### Crystals that contain tin: elastic constant C13, elastic constant C44, elastic constant C33 and Poisson's ratio

We consider 9 crystals that contain tin. Their elastic constant C13, elastic constant C44, elastic constant C33 and Poisson's ratio were calculated with VASP 6.6.1 at the PBE level and are listed below.

| crystal | structure | C13 (GPa) | C44 (GPa) | C33 (GPa) | Poisson's ratio |
|---|---|---|---|---|---|
| Cs2SnF6 | P-3m1 | 12 | 7 | 24.69 | 0.312 |
| Sn2TeSe | R-3m | 33 | 43 | 66.75 | 0.239 |
| CeCuSnH | P-3m1 | 49 | 60 | 92.15 | 0.247 |
| Si6GeSn | P-42m | 48 | 63 | 127.53 | 0.217 |
| ZnSnPF | P4/mmm | 38 | 17 | 182.04 | 0.321 |
| Sn3N4 | P6_3/m | 64 | 33 | 240.46 | 0.355 |
| SrCaSn2O6 | P4/mmm | 76 | 71 | 283.09 | 0.259 |
| Zr2SnPbO6 | P4/mmm | 87 | 58 | 295.45 | 0.295 |
| Zr2HfSnO8 | P-42m | 167 | 31 | 320.69 | 0.402 |

The Poisson's ratio is highest for Zr2HfSnO8, at 0.402, and lowest for Si6GeSn, at 0.217. The elastic constant C44 and the Poisson's ratio tend to move in opposite directions: where the elastic constant C44 is higher, the Poisson's ratio is usually lower. Not every pair follows this pattern. For Sn3N4 the elastic constant C44 is 33 GPa and for Cs2SnF6 it is 7 GPa, so Sn3N4 has the higher elastic constant C44, yet the Poisson's ratio of Sn3N4, 0.355, is higher than the 0.312 of Cs2SnF6.